**Band gap, density and mean nearest-neighbour distance of crystals that contain sodium**

We report the band gap, density and mean nearest-neighbour distance of 15 crystals that contain sodium. The values were obtained from PBE calculations in Quantum ESPRESSO 7.5. The mean atomic mass follows from the formula alone and does not come from the calculations.

| crystal | structure | band gap (eV) | density (g/cm³) | mean nearest-neighbour distance (Å) | mean atomic mass (u) |
|---|---|---|---|---|---|
| NaTaO3 | cubic perovskite | 2.3 | 6.638 | 2.15 | 50 |
| Na2BiSbO4 | P1 | 1.3 | 5.642 | 2.14 | 55 |
| Na2Sr6BiSbO12 | R-3 | 2.0 | 5.361 | 2.23 | 50 |
| KNaAu2S2 | Amm2 | 1.9 | 5.228 | 2.57 | 87 |
| NaInO | P4/mmm | 0.0 | 4.864 | 2.31 | 51 |
| Na2LaYO4 | C2/m | 3.8 | 4.546 | 2.37 | 42 |
| KNaPbN2 | P-4m2 | 0.0 | 4.545 | 2.47 | 59 |
| NaNbO3 | Amm2 | 2.2 | 4.256 | 2.02 | 33 |
| KNaPbPN | Pmm2 | 0.0 | 3.838 | 2.60 | 63 |
| Na3AgO2 | R-3c | 1.8 | 3.492 | 2.20 | 35 |
| NaLiNb2S6 | R32 | 0.0 | 3.298 | 2.47 | 41 |
| KNa2Nb3S9 | P3m1 | 0.5 | 3.037 | 2.47 | 43 |
| Na2BrF | P4/mmm | 4.4 | 2.780 | 2.76 | 36 |
| KNaO | half-Heusler | 1.7 | 2.279 | 2.64 | 26 |
| Na4PNF2 | P3m1 | 0.0 | 2.124 | 2.22 | 22 |

Of all crystals listed, NaTaO3 has the highest density (6.638 g/cm³), while Na4PNF2 has the lowest density (2.124 g/cm³). A higher mean atomic mass generally goes with a higher density, although not in every case. A departure from this pattern appears for KNaPbPN and NaTaO3. The mean atomic mass is higher for KNaPbPN (63 u) than for NaTaO3 (50 u), yet the density is lower for KNaPbPN (3.838 g/cm³) than for NaTaO3 (6.638 g/cm³). The lower density of KNaPbPN relative to NaTaO3 arises despite its heavier atoms. It follows from the larger space each atom occupies. The volume per atom is 27.2 Å³ for KNaPbPN, compared with 12.6 Å³ for NaTaO3. As density equals mean atomic mass over volume per atom, this explains the result. The comparison of KNa2Nb3S9 with NaNbO3 also departs from the tendency. The mean atomic mass is 43 u for KNa2Nb3S9 and 33 u for NaNbO3, so it is higher for KNa2Nb3S9. The density of KNa2Nb3S9, 3.037 g/cm³, is nonetheless lower than the 4.256 g/cm³ obtained for NaNbO3. The comparison of KNa2Nb3S9 and NaNbO3 shows that atomic mass alone does not set the density. KNa2Nb3S9 has the heavier atoms but also the larger volume per atom, at 23.8 Å³ against 12.8 Å³. Since density is mean atomic mass over volume per atom, the difference in volume decides the outcome.

PBE usually gives volumes slightly larger than measured ones. The calculated densities are therefore slightly too low.